We consider 8 point defects in crystals that contain oxygen. Their gap between filled and empty levels, outward shift of the neighbours and defect formation energy, given in the table, are results of LDA calculations carried out in VASP.

| crystal | crystal structure | defect | gap between filled and empty levels (eV) | mean outward shift of neighbours (Å) | defect formation energy (eV) |
|---|---|---|---|---|---|
| Mg2ZnO3 | P2_1/m | O vacancy (next to 3 Mg and 3 Zn), cell of 23 atoms | 2.362 | -0.1 | 5.70 |
| ZrHfO4 | Pc | Hf-on-Zr antisite, cell of 24 atoms | 3.755 | 0.0 | -0.37 |
| WO3 | ReO3 type | W vacancy, cell of 31 atoms | 0.000 | 0.0 | 19.60 |
| LaYO3 | P3m1 | La-on-Y antisite, cell of 30 atoms | 3.946 | 0.1 | 0.42 |
| Mg3ZnO4 | R-3m | Zn vacancy, cell of 31 atoms | 0.000 | 0.1 | 5.68 |
| MgGaInO4 | R3m | In-on-Ga antisite, cell of 28 atoms | 2.113 | 0.1 | 1.51 |
| Mg3Zn5O8 | Amm2 | Zn vacancy (site 1 of 3), cell of 31 atoms | 0.000 | 0.2 | 6.13 |
| MgSn2O4 | Imma | Mg vacancy, cell of 27 atoms | 0.000 | 0.3 | 4.29 |

The defect formation energy hardly distinguishes the O vacancy in Mg2ZnO3 (5.70 eV) from the Zn vacancy in Mg3ZnO4 (5.68 eV). The gap between filled and empty levels, however, does: 2.362 eV for the O vacancy in Mg2ZnO3, 0.000 eV for the Zn vacancy in Mg3ZnO4. In most cases, the crystals whose defect formation energy is higher are those whose gap between filled and empty levels is smaller. The tendency does not hold in every case. Compare the O vacancy in Mg2ZnO3 and the Mg vacancy in MgSn2O4: the former has the higher defect formation energy (5.70 eV against 4.29 eV), but its gap between filled and empty levels is larger (2.362 eV against 0.000 eV). The defects are taken to be neutral, and their energies refer to atoms exchanged with the pure elements.